Lattice parameter a, density and minimum direct gap of crystals of space group P6_3/mmc that contain hydrogen

The table lists 6 crystals of space group P6_3/mmc that contain hydrogen together with their lattice parameter a, density and minimum direct gap, as calculated with PBEsol in VASP 6.6.1. The mean atomic mass needs no calculation, since the formula fixes it.

| crystal | a (Å) | density (g/cm³) | minimum direct gap (eV) | mean atomic mass (u) |
|---|---|---|---|---|
| Sr3ReH7 | 5.436 | 4.59 | 0.902 | 41 |
| BaHCl | 4.397 | 4.34 | 3.307 | 58 |
| SrHCl | 4.083 | 3.57 | 3.427 | 41 |
| NaH | 3.942 | 1.23 | 3.878 | 12 |
| CaHCl | 3.793 | 2.58 | 3.383 | 26 |
| CaH2 | 3.781 | 2.18 | 2.069 | 14 |

On the whole, the lattice parameter a follows the density upward, although some crystals may not fit the trend. CaHCl and NaH go against this. The density of CaHCl is higher (2.58 g/cm³ versus 1.23 g/cm³), but its lattice parameter a, 3.793 Å, is smaller than the 3.942 Å of NaH. Here is the lattice parameter a along one group: CaHCl 3.793 Å, SrHCl 4.083 Å, BaHCl 4.397 Å. It increases at every step. Of the crystals in the table, Sr3ReH7 has the largest lattice parameter a, at 5.436 Å, and CaH2 the smallest, at 3.781 Å.